The table lists the volume per atom and formation energy of 17 crystals of space group Pbca, calculated with PBE in VASP. Unlike the other columns, the mean atomic mass was derived from the formula. PBE commonly overestimates volumes by a small amount, which lowers the calculated densities slightly.

| crystal | mean atomic mass (u) | volume per atom (Å³) | formation energy (eV/atom) |
|---|---|---|---|
| In2O3 | 56 | 13.1 | -1.546 |
| ZnSb | 94 | 25.2 | -0.024 |
| CoGeSb | 84 | 17.9 | -0.090 |
| CoSiSb | 70 | 17.0 | -0.132 |
| VIrSb | 122 | 18.1 | -0.046 |
| CrGeAs | 67 | 17.6 | 0.105 |
| TiO2 | 27 | 11.0 | -3.056 |
| NiSnSb | 100 | 20.7 | -0.171 |
| NiSiSb | 70 | 17.2 | -0.190 |
| AuSn2 | 145 | 25.5 | -0.137 |
| CoAsP | 55 | 14.3 | -0.440 |
| ZnAs | 70 | 20.1 | -0.125 |
| CdAs | 94 | 24.8 | -0.077 |
| WO3 | 58 | 14.3 | -2.168 |
| WSe3 | 105 | 33.5 | -0.130 |
| CoGeSn | 83 | 18.9 | -0.052 |
| CdSb | 117 | 30.3 | -0.043 |

The mean atomic mass tends to increase with the volume per atom: crystals whose volume per atom is larger mostly have a higher mean atomic mass. An exception is ZnSb: its volume per atom is larger than that of VIrSb (25.2 Å³ against 18.1 Å³), yet its mean atomic mass is lower (94 u against 122 u). A further exception is ZnAs: its volume per atom of 20.1 Å³ is larger than that of CoGeSb (17.9 Å³), yet its mean atomic mass of 70 u is lower than that of CoGeSb (84 u). The mean volume per atom is 12.8 Å³ over the 3 entries that contain oxygen and 21.5 Å³ over all other entries. ZnSb and AuSn2 have nearly the same volume per atom (25.2 Å³ and 25.5 Å³) but clearly different values of mean atomic mass (94 u and 145 u).